# Crystals of space group P3m1: calculated Young's modulus, bulk modulus and elastic constant C33

For 14 crystals of space group P3m1, the Young's modulus, bulk modulus and elastic constant C33 were determined by calculation. The method was PET-OMAD-S and the code was UPET.

```
crystal,Young's modulus (GPa),bulk modulus (GPa),C33 (GPa)
TiW3C2N2,495.84,324.6,702.0
WMoC,298.13,283.7,493.1
Ti2VCN2,416.43,276.5,447.8
AlW2N3,187.38,255.1,544.2
Zr2HfCN2,365.88,233.5,386.6
Ga2InN3,193.69,157.5,326.7
PdPtSbAs,51.07,127.3,199.7
GaInAsN,94.80,88.0,181.8
SiGe7,104.44,68.0,139.2
Y3Sc2InSb6,70.00,62.0,85.7
Si3GeSn2,73.25,60.2,120.9
GeSn2Pb,38.16,40.3,73.7
MgPbAs2,39.55,39.4,67.2
Mg2CdHgTe4,31.30,37.6,61.2
```

Across the table, the Young's modulus spans from 31.30 GPa in Mg2CdHgTe4 up to 495.84 GPa in TiW3C2N2. On the whole, the data show a positive tendency, with a higher bulk modulus mostly found alongside a higher Young's modulus. One exception is SiGe7 relative to PdPtSbAs. The Young's modulus is 104.44 GPa for SiGe7 and 51.07 GPa for PdPtSbAs, but the bulk modulus of SiGe7, 68.0 GPa, is lower than the 127.3 GPa of PdPtSbAs. The 4 crystals that contain carbon have a mean Young's modulus of 394.07 GPa, compared with 88.36 GPa for the remainder.